## Fermi velocity, density of states near the Fermi level and mean nearest-neighbour distance for a set of crystals with the fcc structure

The table below lists the Fermi velocity, density of states near the Fermi level and mean nearest-neighbour distance of 12 crystals with the fcc structure, calculated with r2SCAN in GPAW.

```
crystal  mean Fermi velocity (×10⁵ m/s)  DOS within 0.2 eV of the Fermi level (states/eV per atom)  mean nearest-neighbour distance (Å)
Sn                               15.643                                                        0.5                                 3.38
Pb                               14.625                                                        0.5                                 3.52
Au                               14.258                                                        0.3                                 2.93
Sb                               14.180                                                        0.7                                 3.37
Mg                               11.117                                                        0.4                                 3.18
Rh                                6.238                                                        1.3                                 2.70
Cs                                6.167                                                        1.2                                 5.60
Ta                                5.826                                                        1.1                                 2.98
V                                 3.587                                                        1.5                                 2.70
Y                                 3.352                                                        1.7                                 3.60
Sc                                2.833                                                        1.9                                 3.29
Ba                                2.248                                                        1.5                                 4.56
```

For these crystals, knowing the density of states near the Fermi level gives little indication of the mean nearest-neighbour distance.